# Crystals that contain hafnium: Debye temperature and Poisson's ratio

We run PET-MAD-S 1.6 calculations in UPET 0.3.1 on 8 crystals that contain hafnium and collect their Debye temperature and Poisson's ratio in the table below. We work out the mean atomic mass from the formula, so it isn't a result of the calculations.

```
crystal   structure  elastic Debye temperature (K)  Poisson's ratio  mean atomic mass (u)
HfPdGe2      P4/mmm                            245            0.349                107.54
Hf6Ta        I4/mmm                            189            0.323                178.84
HfSiC2           Cm                            442            0.309                 57.65
HfTaNbN3       I4mm                            470            0.288                 82.39
SrHfBiSb        R3m                            210            0.243                149.21
Hf6CN5        P-3m1                            467            0.242                 96.08
Zr2HfN3        C2/m                            544            0.242                 67.16
Hf4BC3        Pm-3m                            503            0.186                 95.10
```

The Debye temperature runs from 189 K for Hf6Ta up to 544 K for Zr2HfN3. If we compare any two crystals, the one with the higher Debye temperature most often has the lower mean atomic mass. Not every pair follows it. Hf4BC3 has a Debye temperature of 503 K and HfSiC2 one of 442 K, but the mean atomic mass of Hf4BC3 is 95.10 u, which is higher than the 57.65 u of HfSiC2. The 3 crystals that contain nitrogen have a mean Debye temperature of 494 K, and the others have one of 318 K.